Here you find calculated band gap, formation energy and mean nearest-neighbour distance for 8 crystals of space group C2. The method is PBEsol, and the program is GPAW.

```
crystal	band gap (eV)	formation energy (eV/atom)	mean nearest-neighbour distance (Å)
Ga2Ag2TeSe3	0.20	-0.3601	2.504
Al3InHg2Te8	0.89	-0.3215	2.674
CdAu3P6	0.00	-0.0670	2.287
InAu4Si	0.00	-0.0687	2.539
SiSnSe4	0.95	-0.2462	2.354
HfTiSi3Ge	0.00	-0.5744	2.602
AlGa3InAs5	0.41	-0.3022	2.482
AlCuSb2P2	0.00	-0.0238	2.395
```

Compare the formation energy and mean nearest-neighbour distance columns. Mostly, where the formation energy is higher, the mean nearest-neighbour distance is smaller. Take InAu4Si and AlGa3InAs5. The formation energy of InAu4Si is higher (-0.0687 eV/atom vs. -0.3022 eV/atom), but its mean nearest-neighbour distance is larger (2.539 Å vs. 2.482 Å). This goes against the trend. The formation energy spans from -0.5744 eV/atom for HfTiSi3Ge to -0.0238 eV/atom for AlCuSb2P2.